**A comparison of crystals of space group P3m1 by formation energy and minimum direct gap**

For this report I calculated the formation energy and minimum direct gap of 9 crystals of space group P3m1 with WC, using SIESTA, and the results are collected in the table. The mean atomic mass follows from the formula of each crystal and was not obtained from the calculations.

| crystal | formation energy (eV/atom) | mean atomic mass (u) | minimum direct gap (eV) |
|---|---|---|---|
| CdPbS2 | -0.51 | 95.9 | 1.786 |
| LaY2ScO6 | -3.70 | 45.8 | 3.713 |
| Ca3SiS | -0.91 | 36.1 | 0.779 |
| BeCdNCl | -0.39 | 42.7 | 0.567 |
| ZnCdTeSe | -0.42 | 96.1 | 0.741 |
| Ga2InAs2P | -0.29 | 72.5 | 0.269 |
| CsKHfF6 | -3.69 | 51.6 | 7.463 |
| Mg2SeS | -1.36 | 39.9 | 2.649 |
| HgPbS2 | -0.39 | 118.0 | 1.198 |

The minimum direct gap ranges from 0.269 eV for Ga2InAs2P to 7.463 eV for CsKHfF6. In general I found that a higher formation energy goes together with a smaller minimum direct gap, but not in every case. I noticed at least one case that does not fit. With -0.39 eV/atom, the formation energy of HgPbS2 is higher than the -0.42 eV/atom of ZnCdTeSe, but the minimum direct gap of HgPbS2 is larger, at 1.198 eV against 0.741 eV. I found that LaY2ScO6 and CsKHfF6 are very close in formation energy, with -3.70 eV/atom and -3.69 eV/atom, while the minimum direct gap is 3.713 eV for the first and 7.463 eV for the second.